The 6 crystals of four elements in the table below are compared by their mean nearest-neighbour distance, maximum zone-centre phonon frequency without LO shift and formation energy. Every entry is a calculated value, obtained with PBE+D3(BJ) as implemented in VASP 6.6.1.

| crystal | structure | mean nearest-neighbour distance (Å) | max. phonon at Γ, no LO shift (cm⁻¹) | formation energy (eV/atom) |
|---|---|---|---|---|
| In4TeSe2S | Pm | 2.6425 | 271.94 | -0.4388 |
| ZrHfSn2S8 | P3m1 | 2.5629 | 357.39 | -1.1004 |
| In8TeSe4S3 | P3m1 | 2.6395 | 264.21 | -0.4745 |
| Ga4In4Se5S3 | P3m1 | 2.5246 | 307.94 | -0.5340 |
| HgPbTeSe | P6_3mc | 2.8133 | 159.53 | -0.0832 |
| Ga2In2SeS3 | P3m1 | 2.4756 | 326.30 | -0.5772 |

The highest formation energy in the table belongs to HgPbTeSe (-0.0832 eV/atom), the lowest to ZrHfSn2S8 (-1.1004 eV/atom). A higher maximum zone-centre phonon frequency without LO shift usually goes along with a lower formation energy, although the pattern is not strict. One departure from the rule concerns In4TeSe2S and In8TeSe4S3. Although In4TeSe2S has the higher maximum zone-centre phonon frequency without LO shift (271.94 cm⁻¹, compared with 264.21 cm⁻¹), its formation energy of -0.4388 eV/atom is higher than the -0.4745 eV/atom of In8TeSe4S3. Averaged over the 3 crystals that contain tellurium, the formation energy is -0.3322 eV/atom. For the remainder, the average is -0.7372 eV/atom.